**A table of maximum atomic spin moment, density of states near the Fermi level and degree of spin polarisation near the Fermi level for crystals that contain gallium**

Below are 6 crystals that contain gallium with their maximum atomic spin moment, density of states near the Fermi level and degree of spin polarisation near the Fermi level, each calculated with HSE06 using the unnamed plane-wave code. We took the structures as relaxed with PBEsol and did not relax them again.

| crystal | structure | max. spin moment of an atom (μB) | DOS within 0.2 eV of the Fermi level (states/eV per atom) | degree of spin polarisation (%) |
|---|---|---|---|---|
| Sc2GaCo | P4/mmm | 1.69 | 0.33 | 5.8 |
| Mn3Ga | P6_3/mmc | 3.40 | 0.38 | 45.0 |
| MnGaNi | P6_3/mmc | 4.01 | 0.27 | 14.7 |
| GaCo3Ge2 | P6/mmm | 0.48 | 0.21 | 20.5 |
| AlGaCo2Cu2Ru2 | P4mm | 1.80 | 0.37 | 44.6 |
| MnGaNiRh | Pmmm | 4.15 | 0.19 | 4.9 |

The density of states near the Fermi level spans from 0.19 states/eV per atom for MnGaNiRh to 0.38 states/eV per atom for Mn3Ga. On the whole, a higher degree of spin polarisation near the Fermi level goes with a higher density of states near the Fermi level, but not in every case. Compare GaCo3Ge2 and Sc2GaCo. The degree of spin polarisation near the Fermi level is higher for GaCo3Ge2 (20.5 % against 5.8 %), but the density of states near the Fermi level of GaCo3Ge2 is lower (0.21 states/eV per atom against 0.33 states/eV per atom), contrary to the trend.